Crystals of space group P3m1 that contain sulfur and their calculated band gaps

For 12 crystals of space group P3m1 that contain sulfur, we calculated the band gaps with WC, using GPAW 26.7.0. The results are collected in the table below. Relaxation of the crystal structures had been carried out earlier, with r2SCAN. The mean atomic mass in the table is not a result of the calculations but follows directly from the formula. Calculations of this kind do not show whether all of these crystals can be made, and some of them exist only on paper.

```
crystal,band gap (eV),mean atomic mass (u)
ScCuS2,0.81,43
Mg6TeSe3S2,1.27,48
MgZn2SeS2,1.56,50
Mg3CdTeS3,0.88,51
Zn6TeSe3S2,0.21,68
Zn3TeSeS,0.00,72
Zn2TeS,0.34,73
Ge3TeSeS,0.44,76
MgHg2S3,0.24,87
ZnHgSeS,0.19,94
Cd3TeSeS,0.00,96
Cd2TeS,0.00,96
```

Averaged over the 4 crystals that contain magnesium, the band gap is 0.99 eV. For the remaining crystals, the average is 0.25 eV. A larger band gap is mostly accompanied by a lower mean atomic mass in this set, though not in every case. Compared with Zn6TeSe3S2, Ge3TeSeS has a larger band gap (0.44 eV versus 0.21 eV) but a mean atomic mass that is higher (76 u versus 68 u), contrary to the general tendency.